The following table holds minimum direct gap and mean nearest-neighbour distance of 8 crystals of space group P4/mmm, as computed with PBEsol in VASP. The column of mean atomic mass comes from the chemical formula alone.

```
crystal,mean atomic mass (u),minimum direct gap (eV),mean nearest-neighbour distance (Å)
Al7InN8,26.0,3.60,1.996
MgHfAl2O6,35.3,2.88,1.947
CsLiTa2O6,59.8,2.02,2.169
CsLaNb2O7,51.8,1.79,2.105
CaSc2HfO6,40.4,1.65,2.115
SrSc2HfO6,45.2,1.64,2.120
BaSc2HfO6,50.2,1.55,2.128
Lu2YScO6,58.0,0.60,2.229
```

Among these crystals, Al7InN8 shows the largest minimum direct gap (3.60 eV), while Lu2YScO6 shows the smallest (0.60 eV). The minimum direct gap and the mean nearest-neighbour distance tend to move in opposite directions: a larger minimum direct gap usually comes with a smaller mean nearest-neighbour distance. CsLiTa2O6 and CaSc2HfO6 do not fit the tendency. With the larger minimum direct gap (2.02 eV against 1.65 eV), CsLiTa2O6 still has the larger mean nearest-neighbour distance (2.169 Å against 2.115 Å). The 4 crystals that contain scandium have a mean minimum direct gap of 1.36 eV. The others average 2.57 eV. Down one group of the periodic table the minimum direct gap decreases step by step: CaSc2HfO6 1.65 eV, SrSc2HfO6 1.64 eV, BaSc2HfO6 1.55 eV.